Crystals of three elements: density of states near the Fermi level and degree of spin polarisation near the Fermi level

For 15 crystals of three elements, the table gives density of states near the Fermi level and degree of spin polarisation near the Fermi level. Everything in it was computed with AM05 in Quantum ESPRESSO 7.5. Before these calculations, the structures had been relaxed with PBE, which is another method. The values for mean atomic mass follow from the formula alone and weren't calculated.

| crystal | DOS within 0.2 eV of the Fermi level (states/eV per atom) | degree of spin polarisation (%) | mean atomic mass (u) |
|---|---|---|---|
| YTiO3 (P3m1) | 0.47 | 77.67 | 36.95 |
| FeCoB2 (Pmn2_1) | 0.61 | 67.02 | 34.10 |
| Fe3CoB4 (Imm2) | 0.61 | 58.59 | 33.71 |
| BiFeO3 (R3c) | 0.56 | 57.11 | 62.56 |
| FeCoB2 (I-4m2) | 0.53 | 49.99 | 34.10 |
| NbRuO4 (Cmmm) | 0.63 | 39.60 | 43.00 |
| LaMnCu (Imma) | 1.30 | 37.16 | 85.80 |
| MnFeNi6 (P4/mmm) | 0.82 | 33.58 | 57.87 |
| CoNiSi2 (Pmm2) | 0.42 | 23.28 | 43.45 |
| Fe2Pd3Pt2 (I4/mmm) | 1.32 | 22.86 | 117.30 |
| LaMnCo (Imma) | 0.95 | 16.61 | 84.26 |
| Fe2Ni3Pt2 (I4/mmm) | 1.72 | 9.88 | 96.85 |
| Co6WMo (P-6m2) | 0.83 | 3.79 | 79.17 |
| MnFePt6 (P4/mmm) | 0.84 | 2.62 | 160.16 |
| TaCrCo (P3m1) | 0.98 | 1.55 | 97.29 |

There is a general tendency for the mean atomic mass to be higher where the density of states near the Fermi level is higher, with some exceptions. It doesn't hold for Fe3CoB4 and CoNiSi2. With 0.61 states/eV per atom against 0.42 states/eV per atom, Fe3CoB4 has the higher density of states near the Fermi level of the two, yet its mean atomic mass (33.71 u) is lower than that of CoNiSi2 (43.45 u). Of all the crystals listed, Fe2Ni3Pt2 has the highest density of states near the Fermi level and CoNiSi2 the lowest density of states near the Fermi level: 1.72 states/eV per atom and 0.42 states/eV per atom, respectively. For the 3 crystals that contain platinum, the mean density of states near the Fermi level is 1.29 states/eV per atom. For all the others it is 0.73 states/eV per atom.